### Computed density and lattice parameter a for crystals of space group Pm-3m that contain carbon

The table gives the density and lattice parameter a of 18 crystals of space group Pm-3m that contain carbon, all of which I computed at the r2SCAN level using GPAW 26.7.0.

| crystal | density (g/cm³) | a (Å) |
|---|---|---|
| Ta3InC | 13.71 | 4.329 |
| TaNb3C4 | 9.42 | 4.473 |
| Lu3AlC | 8.91 | 4.718 |
| Ga4C | 6.02 | 4.312 |
| Lu3InC | 10.08 | 4.753 |
| Zr3TaC4 | 8.37 | 4.638 |
| LuRh3C | 11.67 | 4.132 |
| Ta3NbC4 | 12.72 | 4.469 |
| ZnNi3C | 8.06 | 3.738 |
| HfTa3C4 | 13.98 | 4.504 |
| Y3TlC | 6.80 | 4.905 |
| Y3InC | 5.51 | 4.913 |
| YRh3C | 9.42 | 4.164 |
| Sc3SnC | 4.76 | 4.524 |
| NbC | 6.28 | 4.367 |
| Ti3AlC | 4.18 | 4.171 |
| CdNi3C | 8.90 | 3.828 |
| Ta3WC4 | 14.72 | 4.438 |

Sorting the crystals by lattice parameter a reveals no clear pattern in the density. Although the lattice parameter a of HfTa3C4 (4.504 Å) is close to that of Sc3SnC (4.524 Å), their densities differ markedly, at 13.98 g/cm³ and 4.76 g/cm³.